Below are 6 point defects in crystals that contain germanium with their change in volume per atom and substitution energy, calculated with BEEF-vdW using VASP.

\begin{tabular}{lrrrr}
\hline
crystal & crystal structure & defect & change in volume (\%) & substitution energy (eV) \\
\hline
V3Ge & Pm-3n & Sn-doped, cell of 32 atoms & 1.69 & 1.2 \\
Ni2Ge & P6\_3/mmc & As-doped, cell of 36 atoms & 0.29 & 0.4 \\
SiGe5 & C2/m & Al-doped, cell of 24 atoms & 0.31 & 0.3 \\
Si4GeC2 & R3m & As-doped, cell of 42 atoms & 0.52 & 0.3 \\
Mg8SiGe3 & Pm-3m & Sb-doped, cell of 24 atoms & 2.34 & 0.2 \\
ZnCu2GeS4 & I-42m & Si-doped, cell of 40 atoms & -0.82 & -0.8 \\
\hline
\end{tabular}

By change in volume per atom, Sb-doped Mg8SiGe3 comes out on top with 2.34 % and Si-doped ZnCu2GeS4 at the bottom with −0.82 %. There is no obvious link between the substitution energy and the change in volume per atom here. The defects are neutral. Their energies are for atoms exchanged with the pure elements.